We use VASP 6.6.1 with PBE+rVV10L to calculate the band gaps of 7 crystals of two elements. The table shows the results. Before these calculations, we relax the crystal structures with PBE+D3(BJ). Unlike the other columns, the mean atomic mass is not a calculated result but follows from the formula.

| crystal | structure | mean atomic mass (u) | band gap (eV) |
|---|---|---|---|
| NbSe2 | CdI2 type | 84 | 0.000 |
| PtSe2 | CdI2 type | 118 | 0.000 |
| VCl2 | C2/m | 41 | 1.317 |
| SnSe2 | CdI2 type | 92 | 0.307 |
| GaS | P6_3/mmc | 51 | 1.502 |
| MoSe2 | P6_3/mmc | 85 | 0.697 |
| WS3 | P4/ncc | 70 | 0.773 |

The mean atomic mass is almost the same for NbSe2 (84 u) and MoSe2 (85 u). Their band gaps, 0.000 eV and 0.697 eV, are clearly different. The mean atomic mass and the band gap mostly move in opposite directions: a higher mean atomic mass usually comes with a smaller band gap.

The trend breaks for SnSe2 and NbSe2. Although the mean atomic mass of SnSe2 is higher (92 u, compared with 84 u for NbSe2), the band gap of SnSe2 is larger (0.307 eV, compared with 0.000 eV). The 4 crystals that contain selenium have a mean band gap of 0.251 eV, while the others average 1.197 eV.